Calculations with PBE in GPAW 26.7.0 were made for 7 crystals with the spinel structure that contain selenium, and the Young's modulus, elastic constant C12, lattice parameter a and elastic constant C44 obtained from them are listed below.

| crystal | Young's modulus (GPa) | C12 (GPa) | a (Å) | C44 (GPa) |
|---|---|---|---|---|
| ZnAl2Se4 | 88 | 55 | 10.6907 | 50 |
| Al2CdSe4 | 69 | 55 | 10.9545 | 42 |
| HgAl2Se4 | 65 | 55 | 11.0015 | 41 |
| Y2ZnSe4 | 61 | 43 | 11.5112 | 27 |
| Y2MgSe4 | 51 | 43 | 11.6725 | 24 |
| In2CdSe4 | 45 | 45 | 11.5446 | 27 |
| CaY2Se4 | 31 | 45 | 12.0124 | 19 |

The values of the elastic constant C44 spanned the range between CaY2Se4, with 19 GPa, and ZnAl2Se4, with 50 GPa. The lattice parameter a and the elastic constant C44 largely ran against each other: a larger lattice parameter a usually came with a lower elastic constant C44. Crystals that contain aluminium, of which there were 3, had a mean elastic constant C44 of 44 GPa, compared with 24 GPa for all others.